### Calculated density of states near the Fermi level, mean nearest-neighbour distance and net spin moment per atom of films with (110) faces that contain iron

Below are the density of states near the Fermi level, mean nearest-neighbour distance and net spin moment per atom of 17 films with (110) faces that contain iron. These were computed, not measured. We used PBE as run in VASP.

| crystal | crystal structure | film | DOS within 0.2 eV of the Fermi level (states/eV per atom) | mean nearest-neighbour distance (Å) | net moment per atom (μB) |
|---|---|---|---|---|---|
| FeNi3B2(110) | Fmm2 | 5.4 Å | 0.9 | 2.03 | 0.484 |
| Fe4Ni3(110) | C2/m | 3.9 Å | 1.1 | 2.33 | 1.901 |
| FeNi(110) | – | 8 Å, Ni at the surface | 1.0 | 2.40 | 1.635 |
| FeNi2(110) | I4/mmm | 3.6 Å | 1.2 | 2.42 | 1.465 |
| Fe2CoAu(110) | Pmmm | 4.3 Å | 1.1 | 2.43 | 1.907 |
| MnFeNi2(110) | P4mm | 5.2 Å | 1.1 | 2.45 | 1.945 |
| AlFe2W(110) | Heusler | 8.3 Å | 0.8 | 2.46 | 0.220 |
| Fe(110) | fcc | 9.9 Å | 1.4 | 2.46 | 2.046 |
| Fe3Co2Pt(110) | P4/mmm | 5.9 Å | 0.9 | 2.46 | 2.099 |
| ZnAl3FeNi3(110) | P4mm | 8.3 Å | 0.7 | 2.46 | 0.134 |
| Al2Fe3Ni5(110) | – | 9 Å, Al at the surface | 0.8 | 2.50 | 0.947 |
| Fe2NiPt(110) | Pmmm | 8.6 Å | 0.9 | 2.51 | 1.699 |
| AlFeRh2(110) | – | 8 Å, Fe at the surface | 0.7 | 2.55 | 0.964 |
| FeRh(110) | – | 11 Å, Fe at the surface | 0.9 | 2.57 | 2.116 |
| Nb3Fe2(110) | – | 12 Å, Fe at the surface | 1.4 | 2.59 | 0.916 |
| Zr2Fe3Rh5(110) | – | 11 Å, Zr at the surface | 1.0 | 2.60 | 1.164 |
| Fe3Pd2Pt(110) | P4/mmm | 5.8 Å | 1.0 | 2.63 | 1.766 |

We looked for a link between mean nearest-neighbour distance and density of states near the Fermi level. The table showed none that was clear. MnFeNi2(110) and Fe(110) had nearly the same mean nearest-neighbour distance, 2.45 Å and 2.46 Å. Their density of states near the Fermi level differed clearly: 1.1 states/eV per atom against 1.4 states/eV per atom. Of all the crystals, Fe3Pd2Pt(110) reached the largest mean nearest-neighbour distance: 2.63 Å. FeNi3B2(110) had the smallest mean nearest-neighbour distance: 2.03 Å.